Values of maximum lasting d-shell moment, band gap and maximum instantaneous d-shell moment were calculated for 9 crystals that contain oxygen using PBEsol+DMFT in w2dynamics and are tabulated here. Geometries come from a prior relaxation with r2SCAN. The calculations assume a paramagnet at 600 K. The mean atomic mass is not a calculated result but follows directly from the formula.

| crystal | structure | max. lasting moment of a d shell (μB) | mean atomic mass (u) | band gap (eV) | max. instantaneous moment of a d shell (μB) |
|---|---|---|---|---|---|
| MnO | rock salt | 4.9 | 35 | 3.08 | 4.865 |
| Sr2Ni2S5O | Amm2 | 0.1 | 47 | 0.00 | 1.066 |
| BaNbO3 | P6_3/mmc | 0.2 | 56 | 0.00 | 1.458 |
| Mn4C3O | R-3m | 2.9 | 34 | 0.00 | 3.231 |
| BaSrNi6O8 | Immm | 1.8 | 44 | 1.55 | 1.878 |
| Zr5TiO6 | P-6 | 0.0 | 50 | 0.00 | 1.433 |
| TiGeO4 | F-43m | 0.0 | 31 | 5.93 | 1.206 |
| Sr3V2O7 | I4/mmm | 0.4 | 40 | 0.00 | 1.574 |
| TiGeO4 | I4_1/a | 0.0 | 31 | 3.92 | 1.154 |

A mean maximum lasting d-shell moment of 0.0 μB is found for the 3 crystals that contain titanium. The other crystals average 1.7 μB. There is a positive tendency: where the maximum lasting d-shell moment is larger, the maximum instantaneous d-shell moment is usually larger. Sr2Ni2S5O is an exception to this: its maximum lasting d-shell moment is larger than that of Zr5TiO6 (0.1 μB against 0.0 μB), yet its maximum instantaneous d-shell moment is smaller (1.066 μB against 1.433 μB).